# Calculated density and volume per atom of crystals that contain selenium

The density and volume per atom in this table rest on calculations with r2SCAN+rVV10 in the unnamed plane-wave code and cover 8 crystals that contain selenium. The mean atomic mass listed here derives from the formula and needs no calculation.

```
crystal,structure,density (g/cm³),volume per atom (Å³),mean atomic mass (u)
Pt2SeS,P-6m2,11.9,17.468,125.3
GaGeBi3Se7,P3m1,7.0,26.264,110.2
TiWSe4,P-6m2,7.1,21.408,91.3
MnSnSe4,C2/m,5.7,23.759,81.6
ZnHg2SeS2,P3m1,6.9,24.441,101.6
TaFeSe4,Cm,7.4,20.579,92.1
InCuSe2,I-42d,5.8,24.202,84.1
ZnCu2GeSe4,I-42m,5.6,21.463,72.6
```

A higher density generally goes along with a higher mean atomic mass in this table, although the trend is not strict. Against the trend, the mean atomic mass of TiWSe4 is lower than that of ZnHg2SeS2, 91.3 u against 101.6 u, although its density is higher, 7.1 g/cm³ against 6.9 g/cm³. The table places Pt2SeS at the top in density with 11.9 g/cm³ and ZnCu2GeSe4 at the bottom with 5.6 g/cm³.